## Maximum zone-centre phonon frequency without LO shift and mean nearest-neighbour distance across crystals that contain silicon

The table lists the maximum zone-centre phonon frequency without LO shift and mean nearest-neighbour distance of 11 crystals that contain silicon, calculated with LDA in VASP.

```
crystal                max. phonon at Γ, no LO shift (cm⁻¹)  mean nearest-neighbour distance (Å)
IrMoSi (half-Heusler)                                   298                                 2.51
Si5Ge3 (Amm2)                                           483                                 2.36
LiSi2N3 (Cmc2_1)                                       1072                                 1.76
YIr2Si2 (I4/mmm)                                        509                                 2.52
Mg2SiGeN4 (Pc)                                          887                                 1.85
FeSiAs (half-Heusler)                                   293                                 2.36
SnSiO4 (Pc)                                            1073                                 1.73
W3Si4Ge2 (C2/m)                                         418                                 2.59
ZrPtSi (half-Heusler)                                   269                                 2.62
Si5GeSn2 (Pm)                                           442                                 2.41
HfSiO4 (I-4m2)                                          822                                 1.82
```

The mean nearest-neighbour distance ranges from 1.73 Å for SnSiO4 to 2.62 Å for ZrPtSi. Where the mean nearest-neighbour distance is larger, the maximum zone-centre phonon frequency without LO shift is mostly lower. Compare YIr2Si2 and FeSiAs: the mean nearest-neighbour distance is 2.52 Å against 2.36 Å, the maximum zone-centre phonon frequency without LO shift 509 cm⁻¹ against 293 cm⁻¹, so YIr2Si2 combines a larger mean nearest-neighbour distance with a maximum zone-centre phonon frequency without LO shift that is higher.